# Calculated effective hole mass, density and mean nearest-neighbour distance of crystals that contain tin

All values below come from rev-vdW-DF2 calculations in VASP and give the effective hole mass, density and mean nearest-neighbour distance of 12 crystals that contain tin. Some of these crystals exist only on paper. Whether each can be made lies outside what these calculations show.

| crystal | hole mass (mₑ) | density (g/cm³) | mean nearest-neighbour distance (Å) |
|---|---|---|---|
| SnPbCl2O2 (Pc) | 2.00 | 5.623 | 2.217 |
| MgSn3O4 (Amm2) | 0.92 | 5.175 | 2.113 |
| CdSnS2 (P-6m2) | 0.87 | 4.024 | 2.559 |
| ZrSn2S6 (P-3m1) | 0.85 | 4.219 | 2.584 |
| GeSnO2 (Pmc2_1) | 0.57 | 5.313 | 1.988 |
| Ge6Sn2SeS7 (Cm) | 0.49 | 4.589 | 2.495 |
| Pt2SnSe4S2 (C2) | 0.45 | 7.142 | 2.485 |
| SnSeS (Pc) | 0.43 | 4.398 | 2.489 |
| Ge5Sn3Se8 (P1) | 0.40 | 5.588 | 2.620 |
| Ge3SnSe4 (P2_1/m) | 0.17 | 5.505 | 2.668 |
| GeSnTeS (R3m) | 0.15 | 5.536 | 2.806 |
| SnBi2Te4 (R-3m) | 0.09 | 7.285 | 3.124 |

The effective hole mass is largest for SnPbCl2O2, at 2.00 mₑ, and smallest for SnBi2Te4, at 0.09 mₑ. A larger effective hole mass mostly comes with a smaller mean nearest-neighbour distance. Exceptions exist, among them CdSnS2 and Pt2SnSe4S2. The effective hole mass of CdSnS2 is larger (0.87 mₑ versus 0.45 mₑ), while its mean nearest-neighbour distance is larger (2.559 Å versus 2.485 Å).